Table of density, volume per atom and maximum atomic spin moment for crystals that contain barium

This table contains 7 crystals that contain barium. Their density, volume per atom and maximum atomic spin moment were computed with PBEsol in Quantum ESPRESSO 7.5. The column of mean atomic mass is taken from the formulae and does not depend on the calculations.

| crystal | structure | density (g/cm³) | volume per atom (Å³) | mean atomic mass (u) | max. spin moment of an atom (μB) |
|---|---|---|---|---|---|
| Ba2NiB6O12 | R-3 | 4.18 | 11.16 | 28.1 | 1.601 |
| BaTi3O6 | R32 | 5.37 | 11.66 | 37.7 | 0.679 |
| Ba3Mn2RhO9 | R3m | 6.59 | 12.91 | 51.3 | 2.239 |
| BaSrRu2O6 | Fm-3m | 7.05 | 12.32 | 52.3 | 0.831 |
| Ba2CoWO6 | Fm-3m | 7.86 | 12.96 | 61.3 | 2.550 |
| BaCrS2 | P4/nmm | 4.56 | 23.07 | 63.4 | 3.068 |
| BaRu2PbO6 | P4_2/mcm | 8.61 | 12.40 | 64.3 | 0.809 |

A larger volume per atom is in general accompanied by a larger maximum atomic spin moment. The tendency is not followed by BaRu2PbO6 and Ba2NiB6O12. Although the volume per atom of BaRu2PbO6 is larger (12.40 Å³ against 11.16 Å³), its maximum atomic spin moment is smaller than that of Ba2NiB6O12 (0.809 μB against 1.601 μB). Values of volume per atom extend from 11.16 Å³, calculated for Ba2NiB6O12, up to 23.07 Å³, calculated for BaCrS2.

Calculations of this kind do not show whether all of these crystals can be made, and some of them exist only on paper.